# Computed minimum direct gap and ionisation energy for films with (100) faces

For 11 films with (100) faces, the minimum direct gap and ionisation energy given below were calculated with PBE in VASP.

| crystal | crystal structure | film | minimum direct gap (eV) | ionisation energy (eV) |
|---|---|---|---|---|
| Sr4Sb2O(100) | I4/mmm | 5.0 Å | 0.79 | 3.1 |
| Ta2O5(100) | Cmmm | 3.9 Å | 3.04 | 6.8 |
| AlGa4P5(100) | – | 9 Å, Ga at the surface | 1.34 | 4.6 |
| ScGaO3(100) | Pnma | 5.4 Å | 2.39 | 5.9 |
| Ga2InAs3(100) | I-4m2 | 10.4 Å | 0.66 | 4.8 |
| Sc3GaN4(100) | I4/mmm | 6.7 Å | 1.03 | 3.8 |
| HfTiO4(100) | I-4m2 | 5.9 Å | 2.77 | 6.6 |
| CuBiSCl2(100) | Cmcm | 4.0 Å | 1.61 | 6.0 |
| ZrTiO4(100) | – | 8 Å, O at the surface | 3.18 | 6.8 |
| SrI2(100) | Pnma | 6.3 Å | 3.99 | 6.4 |
| MgTa2O6(100) | P4_2/mnm | 7.2 Å | 3.18 | 8.0 |

The lowest ionisation energy, 3.1 eV, belongs to Sr4Sb2O(100), and the highest, 8.0 eV, to MgTa2O6(100). Crystals with a larger minimum direct gap tend to have a higher ionisation energy as well. SrI2(100) is an exception: its minimum direct gap is larger than that of Ta2O5(100) (3.99 eV against 3.04 eV), yet its ionisation energy is lower (6.4 eV against 6.8 eV). Comparing Sc3GaN4(100) with Ga2InAs3(100) gives a further deviation, since Sc3GaN4(100) combines the larger minimum direct gap (1.03 eV, against 0.66 eV for Ga2InAs3(100)) with the lower ionisation energy (3.8 eV, against 4.8 eV).